**Films that contain silicon: calculated band gap and ionisation energy**

For 11 films that contain silicon, the band gap and ionisation energy were determined by calculation. The method was HSE06@PBE and the code was GPAW 26.7.0. The crystal structures had previously been relaxed with PBE.

| crystal | crystal structure | film | band gap (eV) | ionisation energy (eV) |
|---|---|---|---|---|
| PtSiS(001) | P2_13 | 5.8 Å | 1.494 | 6.064 |
| SnSiO4(110) | I4_1/amd | 9.3 Å | 3.388 | 9.248 |
| HfSiO4(010) | Cmmm | 6.6 Å | 3.970 | 8.594 |
| SiGeN2O(010) | Cc | 8.5 Å | 3.615 | 7.490 |
| Mg2ZnSi3N6(010) | Cm | 9.2 Å | 2.688 | 5.734 |
| SiGe2Sn(110) | I-42d | 8.3 Å, H-capped | 1.580 | 4.888 |
| SiGe3(11-20) | R3m | 4.0 Å, H-capped | 2.652 | 5.383 |
| Si3SO5(100) | – | 13 Å, S at the surface | 1.644 | 4.948 |
| MgSiN2(11-20) | R3m | 4.6 Å | 2.512 | 5.965 |
| ZnSiN2(010) | Pna2_1 | 12.6 Å | 3.858 | 7.073 |
| SiS2(110) | I-42d | 6.0 Å | 3.348 | 7.502 |

Of the crystals considered, HfSiO4(010) has the largest band gap, at 3.970 eV, whereas PtSiS(001) has the smallest, at 1.494 eV. In broad terms, the band gap tends to be larger where the ionisation energy is higher.

One exception is PtSiS(001) relative to SiGe3(11-20). The ionisation energy is 6.064 eV for PtSiS(001) and 5.383 eV for SiGe3(11-20), but the band gap of PtSiS(001), 1.494 eV, is smaller than the 2.652 eV of SiGe3(11-20). The mean band gap is 2.162 eV for the 3 crystals that contain sulfur and 3.033 eV for all others.